Computed band gap, density and mean nearest-neighbour distance: crystals of space group C2/m that contain oxygen

SIESTA 5.4.2 calculations with AM05 give the band gap, density and mean nearest-neighbour distance listed here for 18 crystals of space group C2/m that contain oxygen.

\begin{tabular}{lrrr}
\hline
crystal & band gap (eV) & density (g/cm³) & mean nearest-neighbour distance (Å) \\
\hline
Al2O3 & 4.44 & 3.57 & 1.7986 \\
MgSiO3 & 4.31 & 3.59 & 1.7844 \\
ScAlO3 & 4.16 & 3.55 & 1.8353 \\
HfSi3O8 & 3.29 & 6.04 & 1.8116 \\
YSc2Cu3O6 & 2.45 & 4.79 & 1.9099 \\
Li3Zn2SbO6 & 2.39 & 5.20 & 2.0782 \\
Nb2O5 & 1.97 & 4.51 & 1.8662 \\
HfWO5 & 1.75 & 7.45 & 1.8872 \\
Mn2P2O7 & 1.75 & 3.77 & 1.6514 \\
AgSbO2 & 1.52 & 6.28 & 2.0853 \\
NbCuO3 & 1.18 & 4.46 & 1.8730 \\
Li3Ni2SbO6 & 1.09 & 5.20 & 2.0701 \\
Li3Hg2SbO6 & 0.72 & 7.48 & 2.1208 \\
Hf5N5O2 & 0.00 & 12.06 & 2.1566 \\
Hf5C5O2 & 0.00 & 11.50 & 1.9347 \\
BaBiO3 & 0.00 & 7.72 & 2.2923 \\
Li3Cu2SbO6 & 0.00 & 5.12 & 2.0377 \\
AlFeBi2O6 & 0.00 & 8.99 & 1.9943 \\
\hline
\end{tabular}

- A lower density is mostly found in crystals whose band gap is larger.
- Compare HfSi3O8 and NbCuO3: the band gap is larger for HfSi3O8 (3.29 eV, against 1.18 eV), but the density is higher (6.04 g/cm³, against 4.46 g/cm³).
- The tendency also fails for HfWO5 and Li3Cu2SbO6. With 1.75 eV against 0.00 eV, HfWO5 has the larger band gap, while its density is higher: 7.45 g/cm³ against 5.12 g/cm³.
- The density is highest for Hf5N5O2, at 12.06 g/cm³, and lowest for ScAlO3, at 3.55 g/cm³.